## Crystals that contain fluorine: calculated band gaps

For this numerical experiment the band gaps of 11 crystals that contain fluorine were calculated with LDA, using SIESTA, and the results are collected in the following table. The geometries entering the calculations had been obtained earlier by relaxation with r2SCAN. No calculation was needed for the mean atomic mass, which is obtained directly from the chemical formula.

```
crystal            mean atomic mass (u)  band gap (eV)
Sr4Cl5F3 (P-43m)                     49          4.901
ZrCoF6 (Fm-3m)                       33          0.000
Ca2NF (P-3m1)                        28          1.538
Cs2NaAlF6 (Fm-3m)                    43          6.694
KCoF3 (P4/mmm)                       31          0.000
GaInH6N2F6 (Cm)                      21          4.661
Rb2NaAlF6 (Fm-3m)                    33          6.837
Rb2KInF6 (Fm-3m)                     44          5.201
Sn2OF2 (P4_2/nmc)                    58          2.106
K2NaAlF6 (Fm-3m)                     24          6.920
Hg2SnF6 (P-62m)                      70          0.000
```

Sorting the crystals by mean atomic mass does not bring their band gap into any recognizable order. For the 3 crystals that contain sodium, the mean band gap is 6.817 eV, and for all other crystals in the table it is 2.301 eV. Along the series K2NaAlF6 6.920 eV, Rb2NaAlF6 6.837 eV, Cs2NaAlF6 6.694 eV, in which a single element is replaced by the next heavier member of its group, the band gap falls at every step.